Calculated distance to the site's neighbours, maximum gap near the Fermi level, maximum atomic spin moment and change in volume per atom of point defects in crystals that contain oxygen

This table gives calculated values of the distance to the site's neighbours, maximum gap near the Fermi level, maximum atomic spin moment and change in volume per atom for 14 point defects in crystals that contain oxygen. The calculations used r2SCAN+D3(BJ)-ATM as implemented in the unnamed code.

| crystal | crystal structure | defect | mean distance to neighbours (Å) | max. gap near the Fermi level (eV) | max. spin moment of an atom (μB) | change in volume (%) |
|---|---|---|---|---|---|---|
| Na3VO4 | I-42m | Ti-doped, cell of 32 atoms | 1.8133 | 4.032 | 0.2 | 1.3 |
| YTaO4 | C2/c | 25% Mo | 1.8736 | 2.389 | 0.5 | −0.1 |
| HfTi3O8 | Immm | V-doped, cell of 36 atoms | 1.9472 | 0.917 | 0.8 | −0.5 |
| ZrO2 | P4_2/nmc | Ru-doped, cell of 48 atoms | 1.9662 | 0.781 | 1.3 | 0.6 |
| Sr2ZnMoO6 | I4/m | Ta-doped, cell of 40 atoms | 1.9741 | 2.364 | 0.1 | 0.3 |
| MgAl2O4 | Cmcm | H-doped, cell of 70 atoms | 1.9997 | 4.422 | 0.1 | 0.6 |
| La2MgGeO6 | R-3 | In-doped, cell of 40 atoms | 2.0920 | 4.815 | 0.1 | 3.3 |
| Hf3TiO8 | P-43m | Y-doped, cell of 48 atoms | 2.1170 | 3.901 | 0.0 | 1.8 |
| NbAlO4 | C2/m | Cd-doped, cell of 36 atoms | 2.1564 | 3.176 | 0.4 | 4.0 |
| TiO2 | I4_1/amd | Y-doped, cell of 54 atoms | 2.1697 | 2.343 | 0.2 | 2.6 |
| MgZn2O3 | Pmm2 | 12.5% Ag | 2.2021 | 1.323 | 0.3 | 2.5 |
| Ca2SnO4 | Pbam | Cd-doped, cell of 28 atoms | 2.2109 | 2.513 | 0.3 | 1.0 |
| LiTaO3 | R3c | P-doped, cell of 40 atoms | 2.4165 | 1.185 | 0.4 | 4.1 |
| SiO2 | I-42d | Br-doped, cell of 24 atoms | 2.4203 | 3.329 | 0.1 | 8.6 |

The largest change in volume per atom in the table belongs to Br-doped SiO2 (8.6 %), the smallest to V-doped HfTi3O8 (−0.5 %). There is a tendency for a larger distance to the site's neighbours to go with a larger change in volume per atom. Cd-doped Ca2SnO4 and In-doped La2MgGeO6 go against this tendency. The distance to the site's neighbours of Cd-doped Ca2SnO4 is larger (2.2109 Å against 2.0920 Å), while its change in volume per atom is smaller: 1.0 % against 3.3 %. A similar distance to the site's neighbours does not guarantee a similar change in volume per atom. P-doped LiTaO3 (2.4165 Å) and Br-doped SiO2 (2.4203 Å) are close in distance to the site's neighbours, yet their change in volume per atom is 4.1 % and 8.6 %.